**Computed density, formation energy and mean nearest-neighbour distance of crystals that contain germanium**

Using UPET at the PET-OMat-S level, we obtain the density, formation energy and mean nearest-neighbour distance of 11 crystals that contain germanium, listed in the table. The mean atomic mass does not come from the calculations. It follows from the formula.

```
crystal            density (g/cm³)  formation energy (eV/atom)  mean atomic mass (u)  mean nearest-neighbour distance (Å)
HfSiGe3SnN8 (Pm)              5.69                       -0.37                 46.80                                1.851
SiGe4PbN8 (C2/m)              6.96                        0.15                 45.56                                1.956
Ni2PdSi4Ge (Pm)               5.65                       -0.18                 51.10                                2.353
Ni4SiGe3 (R3)                 7.82                       -0.21                 60.09                                2.407
GePb3C2 (C222_1)              8.50                        1.14                119.71                                2.420
FeGe (NiAs type)              7.96                        0.00                 64.24                                2.433
ZrSi3Ge4 (P3m1)               4.10                        0.14                 58.25                                2.449
PdPtSiGe (Pmn2_1)            10.44                       -0.53                100.55                                2.485
Si4Ge7Pb3 (Cm)                5.62                        0.19                 88.74                                2.494
TiGe3 (I4/mmm)                6.42                       -0.06                 66.44                                2.722
In2GeTe (I-42d)               5.22                       -0.16                107.47                                2.741
```

For these crystals, knowing the formation energy tells us little about the mean atomic mass. For the 3 crystals that contain lead, the mean formation energy is 0.49 eV/atom, compared with -0.17 eV/atom for the rest. The formation energy spans from -0.53 eV/atom for PdPtSiGe to 1.14 eV/atom for GePb3C2.